Table of lattice parameter a and effective electron mass for crystals of space group P4mm

Below are lattice parameter a and effective electron mass for 18 crystals of space group P4mm. All numbers come from rev-vdW-DF2 calculations run in VASP.

| crystal | a (Å) | electron mass (mₑ) |
|---|---|---|
| MgCdPb2O4 | 4.11 | 0.69 |
| Zn2Ge3Sn3O8 | 3.81 | 0.68 |
| SrTiO3 | 3.91 | 0.58 |
| CdGeO2 | 3.81 | 0.55 |
| Mg2CdGeO4 | 3.89 | 0.52 |
| MgSn3O4 | 3.87 | 0.49 |
| MgPb3O4 | 4.02 | 0.46 |
| MgGe3O4 | 3.71 | 0.45 |
| ZnSn5O6 | 3.86 | 0.41 |
| Bi2BrClO2 | 3.93 | 0.40 |
| SrSnO2 | 4.19 | 0.38 |
| CdSnO2 | 3.97 | 0.38 |
| MgGeSn4O6 | 3.84 | 0.37 |
| HfPbO3 | 4.12 | 0.31 |
| ScSbO3 | 3.76 | 0.31 |
| Pb4TeSe3 | 4.43 | 0.25 |
| Mg2CdSnO4 | 3.92 | 0.22 |
| MgSnO3 | 3.73 | 0.21 |

The effective electron mass ranges from 0.21 mₑ for MgSnO3 to 0.69 mₑ for MgCdPb2O4. Here the lattice parameter a gives no useful hint about the effective electron mass.

The series MgGe3O4 0.45 mₑ, MgSn3O4 0.49 mₑ, MgPb3O4 0.46 mₑ follows one element down its group, and the effective electron mass goes up and down. The lattice parameter a hardly separates MgCdPb2O4 (4.11 Å) from HfPbO3 (4.12 Å), yet the effective electron mass does: 0.69 mₑ against 0.31 mₑ.